This table holds calculated values of distance to the site's neighbours and change in volume per atom for 12 point defects in crystals that contain niobium. The calculations used SevenNet-0 and were run in SevenNet.

```
crystal   crystal structure                                           defect  mean distance to neighbours (Å)  change in volume (%)
Nb2C              CdI2 type  11.1% N, −1% biaxial strain in the (0001) plane                             2.19                −0.319
TaNb3N4               P-6m2                        O-doped, cell of 32 atoms                             2.28                −0.237
Nb2InC             P6_3/mmc                                         12.5% Cd                             3.14                 0.103
YNbO4                  P2/c                                          6.25% N                             1.97                 0.482
TaNbAl6                C2/m                       In-doped, cell of 48 atoms                             2.90                 0.897
TaNbCo4               F-43m                       Hf-doped, cell of 24 atoms                             2.86                 0.907
NbC               rock salt                                         6.25% Sn                             2.28                 0.911
TaNb2CN2               P3m1                       Zr-doped, cell of 24 atoms                             2.31                 1.218
TaNbC                  P2/m                       Sn-doped, cell of 24 atoms                             2.59                 1.542
Nb3Sn                 Pm-3n                       Bi-doped, cell of 32 atoms                             3.15                 1.544
K2TaNbO6               Pmm2                       Zr-doped, cell of 40 atoms                             2.12                 1.697
TaNbN2                 Imm2                                          12.5% B                             2.28                 3.013
```

Bi-doped Nb3Sn reaches the largest distance to the site's neighbours in the table (3.15 Å), while YNbO4 with 6.25% N has the smallest (1.97 Å). Across the table, the change in volume per atom and the distance to the site's neighbours vary without a clear connection. With changes in volume per atom of 0.907 % and 0.911 %, Hf-doped TaNbCo4 and NbC with 6.25% Sn are close in change in volume per atom. Their distances to the site's neighbours differ clearly, at 2.86 Å and 2.28 Å.